The table lists 12 crystals of four elements with their density of states near the Fermi level and mean nearest-neighbour distance. We calculate all values with rSCAN in VASP.

| crystal | DOS within 0.2 eV of the Fermi level (states/eV per atom) | mean nearest-neighbour distance (Å) |
|---|---|---|
| Sc2GeTe2Se2 (R-3m) | 0.730 | 2.6728 |
| CoNiSiGe (Pmmm) | 0.534 | 2.4507 |
| TiNb4C2N3 (P-6m2) | 0.477 | 2.2236 |
| GeBi2Te2Se2 (R-3m) | 0.397 | 2.9063 |
| Al4CoAgRu2 (R-3m) | 0.392 | 2.4878 |
| TaCr2WP4 (Amm2) | 0.388 | 2.3718 |
| WMoSiC (P3m1) | 0.315 | 2.2849 |
| Li2Cd4AgAu (R3m) | 0.274 | 2.8370 |
| Cu2Ag3AuSn2 (Amm2) | 0.262 | 2.7810 |
| Li2Cd4AuPt (R3m) | 0.262 | 2.7635 |
| AlBPN (Pmm2) | 0.160 | 1.7839 |
| Ga3In2Sb4P (R3m) | 0.054 | 2.6138 |

We find no clear link between the mean nearest-neighbour distance and the density of states near the Fermi level in these crystals. GeBi2Te2Se2 has the largest mean nearest-neighbour distance in the table, at 2.9063 Å. AlBPN has the smallest, at 1.7839 Å.